# Computed ionisation energy and minimum direct gap of films that contain antimony

Here I collect 9 films that contain antimony and give their ionisation energy and minimum direct gap, each calculated with revPBE using GPAW. All structures come from an earlier relaxation with PBEsol.

```
crystal,crystal structure,film,ionisation energy (eV),minimum direct gap (eV)
Na3Sb(0001),P6_3/mmc,14.2 Å,2.69,0.6
In3Sb2As(11-20),P3m1,9.0 Å,4.45,0.9
Ga2SbAs(11-20),R3m,8.3 Å,4.51,1.1
AlGaSbP(11-20),R3m,8.2 Å,4.94,1.2
Ga2InSbP2(11-20),P3m1,8.1 Å,4.64,1.2
Al3SbAsP(010),Cm,8.2 Å,5.11,1.3
Al2SbP(11-20),P3m1,8.2 Å,5.04,1.3
Al6SbAs5(10-10),P31m,18.3 Å,5.05,1.5
In3SbP2(11-20),P3m1,4.3 Å,4.97,1.9
```

Of all the crystals here, Al3SbAsP(010) has the highest ionisation energy (5.11 eV), while Na3Sb(0001) has the lowest (2.69 eV). Crystals with a larger minimum direct gap mostly have a higher ionisation energy as well. The tendency does not hold for In3SbP2(11-20) and Al3SbAsP(010). The minimum direct gap of In3SbP2(11-20) is 1.9 eV and that of Al3SbAsP(010) is 1.3 eV, but the ionisation energy of In3SbP2(11-20), 4.97 eV, is lower than the 5.11 eV of Al3SbAsP(010). The mean ionisation energy is 5.04 eV for the 4 crystals that contain aluminium and 4.25 eV for all other crystals here.